## Table of maximum gap near the Fermi level and defect formation energy for point defects in crystals that contain cadmium

The table below lists the maximum gap near the Fermi level and defect formation energy of 9 point defects in crystals that contain cadmium, all of which I calculated with PBEsol in VASP 6.6.1.

| crystal | crystal structure | defect | max. gap near the Fermi level (eV) | defect formation energy (eV) |
|---|---|---|---|---|
| Mg4CdS5 | R3m | Mg vacancy (site 2 of 4), cell of 29 atoms | 2.3 | 6.22 |
| Ga2CdO4 | spinel | O vacancy, cell of 27 atoms | 0.7 | 3.90 |
| CdHgSeS | R3m | Hg-on-Se antisite, −3% biaxial strain in the (0001) plane, cell of 28 atoms | 0.3 | 2.36 |
| ZnCd3S4 | P-42m | Zn interstitial, −0.5% biaxial strain in the (001) plane, cell of 33 atoms | 0.9 | 2.17 |
| CdCu2SnS4 | I-42m | Cu vacancy, cell of 31 atoms | 0.2 | 0.84 |
| Cd6SeS5 | Cm | Li interstitial, cell of 25 atoms | 0.8 | −0.15 |
| Cd2TeSe | P-4m2 | Se-on-Te antisite, cell of 32 atoms | 0.4 | −0.38 |
| CdS | wurtzite | F interstitial, cell of 37 atoms | 1.2 | −1.22 |
| Cd2PCl | R3m | Cl-on-P antisite, cell of 28 atoms | 0.6 | −1.74 |

I found the largest maximum gap near the Fermi level for the Mg vacancy in Mg4CdS5, at 2.3 eV, while the smallest belongs to the Cu vacancy in CdCu2SnS4, at 0.2 eV. The defect formation energy and the maximum gap near the Fermi level do not seem to be related in any clear way here.

I treated the defects as neutral, and the defect energies are given for exchange of atoms with the pure elements.